## Calculated ionisation energy, electron affinity and band gap of films that contain magnesium

We calculated the ionisation energy, electron affinity and band gap of 13 films that contain magnesium with PBE, using VASP 6.6.1, and collect the results in the table below.

| crystal | crystal structure | film | ionisation energy (eV) | electron affinity (eV) | band gap (eV) |
|---|---|---|---|---|---|
| CsMgHCl2(11-20) | – | 7 Å, H at the surface | 5.351 | 1.18 | 4.169 |
| Mg5ZnO6(100) | C2/m | 12.8 Å | 5.083 | 2.00 | 3.087 |
| MgZn4S5(11-20) | R3m | 5.8 Å | 6.160 | 3.43 | 2.725 |
| CaMgS2(001) | – | 10 Å, Ca at the surface | 4.555 | 1.96 | 2.595 |
| Mg5Te2S3(100) | I-4m2 | 8.6 Å | 5.428 | 3.29 | 2.138 |
| MgO(110) | rock salt | 16.5 Å | 4.656 | 2.56 | 2.099 |
| MgTe(10-10) | P6_3mc | 8.0 Å | 5.649 | 3.66 | 1.992 |
| MgTiN2(001) | Pnma | 3.6 Å | 4.652 | 2.70 | 1.955 |
| MgHg4S5(11-20) | R3m | 4.2 Å | 5.775 | 4.25 | 1.526 |
| MgSnAs2(110) | I-42d | 4.3 Å | 5.412 | 4.15 | 1.262 |
| Mg2Zn3O5(100) | C2/m | 10.2 Å | 5.150 | 3.98 | 1.167 |
| CaMg2Bi2(0001) | P-3m1 | 15.2 Å | 3.797 | 3.32 | 0.476 |
| MgS(10-10) | P6_3mc | 10.5 Å | 4.305 | 3.97 | 0.337 |

Among the crystals considered, MgHg4S5(11-20) has the largest electron affinity (4.25 eV), whereas CsMgHCl2(11-20) has the smallest electron affinity (1.18 eV). A larger electron affinity is, for most of the crystals, accompanied by a smaller band gap. Comparing MgZn4S5(11-20) and MgO(110) shows a deviation from this behaviour, since MgZn4S5(11-20) combines a larger electron affinity (3.43 eV against 2.56 eV) with a band gap that is larger (2.725 eV against 2.099 eV). The electron affinity of Mg5Te2S3(100) (3.29 eV) is close to that of CaMg2Bi2(0001) (3.32 eV), while the band gap of Mg5Te2S3(100) (2.138 eV) departs clearly from that of CaMg2Bi2(0001) (0.476 eV).